This table collects 8 crystals of three elements together with their band gaps. The values come from calculations with DD-RSH-CAM, run in the unnamed plane-wave code. The crystal structures themselves come from an earlier relaxation with r2SCAN, a separate method. You do not need a calculation for the mean atomic mass: it comes straight from the formula.

```
crystal   structure  mean atomic mass (u)  band gap (eV)
Sc2Ge2O7       C2/m                  31.6          8.118
Ti3SnO8        Immm                  32.5          4.344
MgCdO2        I-42d                  42.2          4.016
MgCdS2        I-42d                  50.2          3.956
CuSbS2         Pnma                  62.4          1.706
MgCdSe2       I-42d                  73.7          3.109
Cd4SeS3        Pmm2                  78.1          2.302
MgCdTe2       I-42d                  98.0          2.780
```

Of all the crystals in the table, Sc2Ge2O7 has the largest band gap, 8.118 eV, and CuSbS2 has the smallest, 1.706 eV. The band gap and the mean atomic mass tend to move in opposite directions: where the band gap is larger, the mean atomic mass is mostly lower. The trend is not followed by MgCdTe2 and CuSbS2. The band gap of MgCdTe2 is larger (2.780 eV, against 1.706 eV for CuSbS2), while the mean atomic mass of MgCdTe2, at 98.0 u, is higher than the 62.4 u of CuSbS2. Look at the series MgCdO2 4.016 eV, MgCdS2 3.956 eV, MgCdSe2 3.109 eV, MgCdTe2 2.780 eV. Only one element is swapped, each time for the next one down its group, and the band gap goes down every time. If you take only the 3 crystals that contain oxygen, their band gap averages 5.493 eV, compared with 2.771 eV for the rest.